### Computed formation energy and band gap: crystals of space group R3 that contain nitrogen

For 19 crystals of space group R3 that contain nitrogen, the formation energy and band gap were calculated with PBEsol. The calculations were run in Quantum ESPRESSO, and the results are collected in the table. The mean atomic mass column is obtained from the formula alone, not from the calculations.

```
crystal,mean atomic mass (u),formation energy (eV/atom),band gap (eV)
W2MoN3,84.3,-0.257,0.000
AlGa5Sb3N3,65.2,0.101,0.000
AlGa7As6N2,62.0,-0.204,0.000
TaNb5N6,60.8,-0.918,0.000
Ga3AsN2,52.0,-0.215,0.000
Cd2Ge2N3Cl3,51.8,-0.257,1.079
Ga2InN3,49.4,-0.373,0.811
Ga2AsN3,42.7,0.048,0.000
Sc2Ga3InN6,41.5,-0.832,1.901
Y2AlN3,41.1,-1.461,2.471
ScAlGa3InN6,40.0,-0.810,1.812
Si3Sn3N8,39.5,-0.347,1.452
AlAs2N3,36.5,0.167,0.000
SrHfC3N6,35.1,-0.708,3.640
Ga2BN3,32.0,-0.597,2.586
Al5InN6,27.8,-1.223,2.911
Sc2AlN3,26.5,-1.684,1.304
Ti3Si3N8,24.3,-1.193,1.639
ScAl5N6,22.0,-1.510,3.764
```

A mean band gap of 0.000 eV is found for the 4 crystals that contain arsenic, compared with 1.691 eV for the rest. In general, the mean atomic mass is lower where the band gap is larger. An exception is found for Cd2Ge2N3Cl3 and AlAs2N3: the band gap of Cd2Ge2N3Cl3 is larger (1.079 eV against 0.000 eV), yet its mean atomic mass is higher (51.8 u against 36.5 u). For Y2AlN3 and Sc2AlN3, too, the tendency does not hold. The band gap of Y2AlN3 is larger (2.471 eV against 1.304 eV), but a mean atomic mass of 41.1 u is calculated for Y2AlN3, which is higher than the 26.5 u obtained for Sc2AlN3.